Computed mean nearest-neighbour distance and formation energy for a set of crystals that contain selenium

Using UPET with PET-OMAD-S, we calculated the mean nearest-neighbour distance and formation energy of 16 crystals that contain selenium. The table summarizes the values. The mean atomic mass in the table is not a result of the calculations. It follows directly from the formula.

```
crystal                 mean nearest-neighbour distance (Å)  mean atomic mass (u)  formation energy (eV/atom)
Sn4Pb4Te3SeS4 (I4/mmm)                               3.0074                118.35                      -0.384
BiSb3Te4Se2 (Cm)                                     2.9530                124.26                      -0.189
InSb2AsTe4Se2 (Imm2)                                 2.9101                110.16                      -0.034
Cd5Te4Se (I4/mmm)                                    2.8999                115.14                      -0.291
MgHgTeSe (P4/mmm)                                    2.8781                107.87                      -0.528
MgSe (NiAs type)                                     2.7290                 51.64                      -1.258
PdTeSe (P2_13)                                       2.6282                104.33                      -0.302
PdSe (NiAs type)                                     2.6157                 92.70                      -0.313
InCd2AgSe4 (I-42m)                                   2.6125                 95.42                      -0.464
MgCdSeS (Cm)                                         2.5084                 61.94                      -0.952
ZnCd4Se3S2 (Imm2)                                    2.4804                 81.61                      -0.613
Zn3CdSe4 (P-43m)                                     2.4724                 78.05                      -0.635
HgAl2Se4 (I-4)                                       2.4413                 81.49                      -0.667
CuAsSe2 (I-42d)                                      2.4391                 74.10                       0.022
MgZn3SeS3 (P3m1)                                     2.3525                 49.45                      -0.922
ZnBe3Se4 (P3m1)                                      2.2476                 51.04                      -0.742
```

The mean nearest-neighbour distance ranges from 2.2476 Å for ZnBe3Se4 to 3.0074 Å for Sn4Pb4Te3SeS4. The mean nearest-neighbour distance and the mean atomic mass mostly move in the same direction. A crystal with a larger mean nearest-neighbour distance usually also has a higher mean atomic mass. One exception: MgSe has a larger mean nearest-neighbour distance than ZnCd4Se3S2 (2.7290 Å against 2.4804 Å), while the mean atomic mass of MgSe is lower (51.64 u against 81.61 u).